The table lists 11 crystals that contain hafnium. For each, it gives the mean nearest-neighbour distance and formation energy. The values were calculated with PBE in VASP.

```
crystal              mean nearest-neighbour distance (Å)  formation energy (eV/atom)
Ba2Mg3Hf2Co2 (P2/m)                               2.8250                        0.14
HfTiSiGe (Pmma)                                   2.6988                       -0.43
HfCo2 (cubic Laves)                               2.5674                       -0.37
Hf2Ti2Si3Ge (Pm)                                  2.5664                       -0.73
Hf4Ni7Ge6 (Im-3m)                                 2.5430                       -0.58
Hf2Sn2TeSe4S3 (P1)                                2.4843                       -0.63
Hf4CS2N (P312)                                    2.3659                       -1.46
HfTaVC3 (P3m1)                                    2.1936                       -0.69
Sr3HfTi2O9 (P-3m1)                                2.1390                       -3.23
HfTiW2O8 (Pmmm)                                   2.0179                       -2.45
Zr2HfO6 (C2)                                      1.9589                       -3.24
```

The highest formation energy belonged to Ba2Mg3Hf2Co2. It came to 0.14 eV/atom. The lowest belonged to Zr2HfO6, at -3.24 eV/atom. A higher formation energy generally went with a larger mean nearest-neighbour distance. This was a tendency, not a strict rule.

Compare Hf2Sn2TeSe4S3 with Hf2Ti2Si3Ge. The formation energy of Hf2Sn2TeSe4S3 was -0.63 eV/atom, that of Hf2Ti2Si3Ge was -0.73 eV/atom. The mean nearest-neighbour distance came to 2.4843 Å and 2.5664 Å. So the mean nearest-neighbour distance of Hf2Sn2TeSe4S3 was smaller, against the tendency. The 3 crystals that contain oxygen had a mean formation energy of -2.97 eV/atom. The others averaged -0.59 eV/atom.